## Calculated volume per atom, formation energy and density of crystals of space group Cm that contain nitrogen

This table contains volume per atom, formation energy and density of 9 crystals of space group Cm that contain nitrogen, computed at the SevenNet-0 level with SevenNet. The mean atomic mass is not a calculated result. It follows directly from the chemical formula.

```
crystal,volume per atom (Å³),mean atomic mass (u),formation energy (eV/atom),density (g/cm³)
HfTa3Nb2N6,11.073,83,-1.17,12.386
HfSiN2O,14.324,50,-1.84,5.810
Sc3GaInN5,11.501,39,-1.14,5.623
YSc4Ga2N7,11.552,36,-1.36,5.198
Y3Sc2AlN6,12.814,39,-1.62,5.050
Sc3Al2InN6,10.766,32,-1.28,4.983
Al3In2BN6,11.451,34,-0.68,4.899
ZrSiN2O,14.595,33,-1.72,3.716
TiSiN2O,13.416,24,-1.75,2.970
```

At the top of the range in volume per atom stands ZrSiN2O with 14.595 Å³. At the bottom stands Sc3Al2InN6 with 10.766 Å³. Where the formation energy is higher, the volume per atom is usually smaller. Not all crystals follow this pattern. For Sc3GaInN5, the formation energy is -1.14 eV/atom and thus higher than the -1.28 eV/atom of Sc3Al2InN6, while the volume per atom of Sc3GaInN5 (11.501 Å³) is larger than that of Sc3Al2InN6 (10.766 Å³). A mean volume per atom of 14.112 Å³ is found for the 3 crystals that contain oxygen. For the others, the mean is 11.526 Å³. No monotonic trend in volume per atom is found down the group in the series TiSiN2O 13.416 Å³, ZrSiN2O 14.595 Å³, HfSiN2O 14.324 Å³, in which only one element is varied.

The synthesis of all of these crystals is not shown to be possible by such calculations. Some exist only on paper.